The table lists the formation energy and lattice parameter a of 7 crystals of space group R3m that contain nitrogen, calculated with PET-OMAD-S+D3(BJ) in UPET 0.3.1.

```
crystal,formation energy (eV/atom),a (Å)
MgSnN2,-0.428,3.382
AlGaIn2N4,-0.497,3.303
MgGeN2,-0.573,3.179
ScGaIn2N4,-0.570,3.170
Y2Sc3Al2N7,-1.825,3.140
MgSiN2,-1.046,3.059
Sc2AlGa2N5,-1.269,3.018
```

The highest formation energy belongs to MgSnN2 and the lowest formation energy to Y2Sc3Al2N7. On the whole, the formation energy rises with the lattice parameter a. For MgGeN2 and ScGaIn2N4 the order is different: MgGeN2 has the larger lattice parameter a (3.179 Å versus 3.170 Å), while its formation energy (-0.573 eV/atom) is lower than that of ScGaIn2N4 (-0.570 eV/atom).

Calculations of this kind do not show whether all of these crystals can be made, and some exist only on paper.